### Point defects in crystals that contain gallium compared by maximum shift of a host atom and defect formation energy

The table below lists the maximum shift of a host atom and defect formation energy of 16 point defects in crystals that contain gallium, calculated with PET-OMat-S in UPET 0.3.1.

| crystal | crystal structure | defect | max. shift of a host atom (Å) | defect formation energy (eV) |
|---|---|---|---|---|
| GaAlP2 | P3m1 | Al vacancy (site 3 of 3), cell of 35 atoms | 0.164 | 4.827 |
| Al2Ga3InP6 | R3 | Al vacancy (site 1 of 2), cell of 23 atoms | 0.126 | 4.821 |
| GaS | – | Ga-on-S antisite, sheet, cell of 36 atoms | 0.679 | 4.695 |
| ZnGaPS | R3m | Ga vacancy, cell of 27 atoms | 0.117 | 4.391 |
| Al3GaAs3P | Pm | Al-on-P antisite, cell of 32 atoms | 0.169 | 3.469 |
| Ga3AlAs4 | Cm | As interstitial, cell of 33 atoms | 1.237 | 3.196 |
| Ga4InP5 | R3m | P vacancy (site 5 of 5), cell of 29 atoms | 0.553 | 2.889 |
| GaInP2 | P3m1 | P vacancy (next to 3 Ga and 1 In), cell of 35 atoms | 0.740 | 2.751 |
| AlGa4Sb5 | R3m | Sb vacancy (site 3 of 5), cell of 29 atoms | 0.653 | 2.552 |
| GaP | R-3m | Ga-on-P antisite, +0.75% biaxial strain in the (0001) plane, cell of 28 atoms | 0.093 | 2.162 |
| GaMo2C | P6_3/mmc | Mo vacancy, cell of 31 atoms | 0.094 | 1.174 |
| Ga13C2 | R-3m | C vacancy, cell of 29 atoms | 0.293 | 0.927 |
| Ga3InO6 | R3 | In-on-Ga antisite (site 2 of 3), cell of 40 atoms | 0.155 | 0.830 |
| GaInSbP | R3m | In vacancy, cell of 27 atoms | 0.604 | 0.649 |
| GaCuS2 | I-42d | Cu vacancy, cell of 31 atoms | 0.078 | 0.445 |
| Al3Ga2In3N8 | P3m1 | Al-on-In antisite (site 1 of 3), cell of 48 atoms | 0.249 | -3.459 |

The As interstitial in Ga3AlAs4 has the largest maximum shift of a host atom in the table, at 1.237 Å, and the Cu vacancy in GaCuS2 the smallest, at 0.078 Å. The maximum shift of a host atom does not follow the defect formation energy in any clear way here. The defects carry no charge, and the energies assume atoms are exchanged with the pure elements.